Computed densities of states near the Fermi level of selected crystals that contain oxygen

For 9 crystals that contain oxygen, the densities of states near the Fermi level were calculated with LDA, using Quantum ESPRESSO, and are listed in the table. Structural relaxation was done beforehand, with PBE. The mean atomic mass comes from the formula of each crystal rather than from the calculations.

```
crystal,structure,mean atomic mass (u),DOS within 0.2 eV of the Fermi level (states/eV per atom)
ZrTaNbO6,P3m1,51.2,0.756
VO2,P4_2/mnm,27.6,0.618
CuO,P4_2/mmc,39.8,0.564
ZnWO3,R-3c,59.4,0.442
TiMoPb2O6,Fm-3m,65.4,0.408
Na2CoNiO4,P-3m1,28.5,0.384
HfNbPb2O6,P4/mmm,78.2,0.382
Zn2CuGeO4,R3m,41.4,0.353
Sr2ZrNbO6,P4/mmm,45.5,0.250
```

The density of states near the Fermi level is highest for ZrTaNbO6 and lowest for Sr2ZrNbO6, with values of 0.756 states/eV per atom and 0.250 states/eV per atom. There is no clear connection between the mean atomic mass and the density of states near the Fermi level of these crystals.